Here we collect 16 crystals that contain cobalt and their degree of spin polarisation near the Fermi level, maximum atomic spin moment and density of states near the Fermi level. Every value was calculated with PBE, using FLEUR MaX-R8.1. All geometries were relaxed with PBEsol beforehand.

| crystal | degree of spin polarisation (%) | max. spin moment of an atom (μB) | DOS within 0.2 eV of the Fermi level (states/eV per atom) |
|---|---|---|---|
| Co3Ni3Pt2 (P4mm) | 59.34 | 1.81 | 1.13 |
| CoCuAg2 (Heusler) | 77.08 | 1.66 | 1.32 |
| CoNi6Pt (P4/mmm) | 71.18 | 1.84 | 1.42 |
| Fe4Co3Ni (P4/mmm) | 70.12 | 2.75 | 0.97 |
| Ta4CoRuMo2 (R-3m) | 44.98 | 1.09 | 0.46 |
| In2Co2NiAu (P3m1) | 40.54 | 0.95 | 0.79 |
| CoPt (CsCl type) | 83.13 | 1.94 | 1.62 |
| Al4CoNi2Ru (Pmmm) | 5.86 | 0.21 | 0.37 |
| Co3RuSi4 (R3) | 46.51 | 0.28 | 0.56 |
| CoCu2RhIr2 (Pmm2) | 0.63 | 1.57 | 1.20 |
| Co3Ni3Pt2 (Pm) | 70.09 | 1.84 | 1.11 |
| GaCo3 (P6_3/mmc) | 77.31 | 1.34 | 1.27 |
| Co3NiSi2 (Amm2) | 29.77 | 0.79 | 0.88 |
| CoPtW6 (P4/mmm) | 3.42 | 0.28 | 0.92 |
| FeCoCuPd (Pmmm) | 60.72 | 2.95 | 0.80 |
| CoCu (Cm) | 63.57 | 1.61 | 0.94 |

In terms of maximum atomic spin moment, Al4CoNi2Ru sits at the low end with 0.21 μB and FeCoCuPd at the high end with 2.95 μB. On the whole, the maximum atomic spin moment and the degree of spin polarisation near the Fermi level go up together: a larger maximum atomic spin moment tends to come with a higher degree of spin polarisation near the Fermi level. FeCoCuPd and GaCo3 go the other way. Although the maximum atomic spin moment of FeCoCuPd (2.95 μB) is larger than that of GaCo3 (1.34 μB), the degree of spin polarisation near the Fermi level of FeCoCuPd (60.72 %) is lower than that of GaCo3 (77.31 %). The 3 crystals that contain ruthenium have a mean maximum atomic spin moment of 0.53 μB, the others one of 1.64 μB.